### Surface energy and mean nearest-neighbour distance for a set of films that contain antimony

This table collects surface energy and mean nearest-neighbour distance for 17 films that contain antimony, each calculated with PET-OMAD-S in UPET 0.3.1.

```
crystal	crystal structure	film	surface energy (J/m²)	mean nearest-neighbour distance (Å)
Li2TaSbN4(010)	C2/m	7.7 Å	2.016	2.0448
TaNbSb2(010)	Imm2	9.3 Å	1.873	2.7424
FeSb2(001)	Pnnm	7.8 Å	1.184	2.4619
TiSb2(101)	I4/mcm	8.7 Å	0.988	2.7763
SrCu2Sb2(100)	P4/nmm	9.1 Å	0.626	2.7012
YSb(001)	rock salt	15.5 Å	0.624	3.0173
AlGa4SbAs4(010)	Cm	8.1 Å	0.616	2.4612
AlGa2SbAs2(100)	I-4m2	8.4 Å	0.609	2.4796
Al2Ga3SbAs4(010)	Imm2	4.1 Å	0.554	2.4379
AlSb(100)	I-4m2	21.7 Å	0.538	2.7931
InSb(110)	zinc blende	9.4 Å	0.417	2.8153
CdSnSb2(11-20)	R3m	7.1 Å	0.383	2.7916
GaInSbAs(11-20)	R3m	4.4 Å	0.361	2.5290
In3SbPN(11-20)	P3m1	4.0 Å	0.287	2.3342
GeSb2Te4(10-11)	R-3m	7.3 Å	0.279	2.8210
Bi2Sb2Te5Se(010)	Cm	4.3 Å	0.268	2.7652
AlInSbN(11-20)	P3m1	7.8 Å	0.192	2.1079
```

At the top of the range in surface energy stands Li2TaSbN4(010) with 2.016 J/m². At the bottom stands AlInSbN(11-20) with 0.192 J/m². Sorting the table by mean nearest-neighbour distance leaves the surface energy without any clear pattern. The 4 crystals that contain indium have a mean surface energy of 0.314 J/m², the others one of 0.812 J/m². Similar mean nearest-neighbour distances (2.7424 Å for TaNbSb2(010), 2.7652 Å for Bi2Sb2Te5Se(010)) do not bring similar surface energies here: 1.873 J/m² against 0.268 J/m².